## Results for films that contain bismuth: minimum direct gap and ionisation energy

Here I collect 11 films that contain bismuth together with their minimum direct gap and ionisation energy. All values come from my own r2SCAN calculations in GPAW.

```
crystal           crystal structure    film  minimum direct gap (eV)  ionisation energy (eV)
TlBi(110)               zinc blende   4.8 Å                      0.9                     4.4
Al2GaBi3(010)                  Imm2  13.5 Å                      0.5                     4.4
BiVO4(110)                 I4_1/amd  10.3 Å                      2.9                     7.9
Al3BiSbAs(11-20)               P3m1   8.6 Å                      1.3                     5.0
BiSeI(010)                     Pnma   6.3 Å                      1.7                     5.8
InBiTe2(11-20)                 R-3m   9.0 Å                      0.5                     4.2
Ba2TaBiO6(010)                 C2/m   6.1 Å                      3.4                     5.5
KBiS2(11-20)                   R-3m   6.2 Å                      1.0                     4.3
CuBiSeO(100)                 P4/nmm   7.8 Å                      0.7                     4.3
Na3BiO4(100)                  I-42m  10.5 Å                      1.4                     6.1
Ge2BiSbTe5(010)                  Cm   9.1 Å                      0.2                     4.7
```

On the whole, crystals with a larger minimum direct gap also have a higher ionisation energy, though the rule is not strict. Not every pair fits. For KBiS2(11-20) and Ge2BiSbTe5(010) the minimum direct gap is 1.0 eV and 0.2 eV, the ionisation energy 4.3 eV and 4.7 eV, so KBiS2(11-20) has the lower ionisation energy in spite of its larger minimum direct gap.